Computed density and volume per atom for a set of crystals that contain palladium

For 11 crystals that contain palladium, the density and volume per atom were calculated with PBE, using the unnamed plane-wave code, and are listed below. The mean atomic mass requires no calculation. It is fixed by the formula.

```
crystal                     density (g/cm³)  mean atomic mass (u)  volume per atom (Å³)
PdPt2 (cubic Laves)                   16.36                165.53                  16.8
AuPd2 (P6/mmm)                        13.80                136.60                  16.4
PdOs2F (R-3m)                         13.72                126.47                  15.3
PdGe2 (P6/mmm)                         7.62                 83.89                  18.3
CrGaPd3 (cubic perovskite)             7.57                 88.20                  19.4
NaPd (P-62m)                           5.68                 64.70                  18.9
Zr2PdSi4Ge (Amm2)                      5.61                 59.23                  17.5
Zr2Pd2Se (Pmmm)                        5.30                 94.85                  29.7
Pd2PtS6 (P-31m)                        4.82                 66.70                  23.0
Zr4PdGe (P4/mmm)                       4.80                 90.66                  31.4
PdGe5 (F-43m)                          3.98                 78.26                  32.6
```

Of all entries, PdPt2 has the highest density (16.36 g/cm³) and PdGe5 the lowest density (3.98 g/cm³). The density and the volume per atom tend to move in opposite directions: where the density is higher, the volume per atom is mostly smaller.

PdPt2 and PdOs2F depart from this tendency. The density of PdPt2 is higher (16.36 g/cm³ against 13.72 g/cm³), but its volume per atom is larger (16.8 Å³ against 15.3 Å³). Although the atoms of PdPt2 take up more room than those of PdOs2F, PdPt2 is the denser crystal. The reason is the mean atomic mass, 165.53 u for PdPt2 and 126.47 u for PdOs2F. Density is this mass divided by the volume per atom. Pd2PtS6 and Zr4PdGe have nearly the same density (4.82 g/cm³ and 4.80 g/cm³) but clearly different volumes per atom (23.0 Å³ and 31.4 Å³). Averaged over the 4 crystals that contain germanium, the density is 5.50 g/cm³. For the remaining crystals it is 9.61 g/cm³.

The densities here are probably slightly too low, since PBE usually gives volumes slightly larger than measured.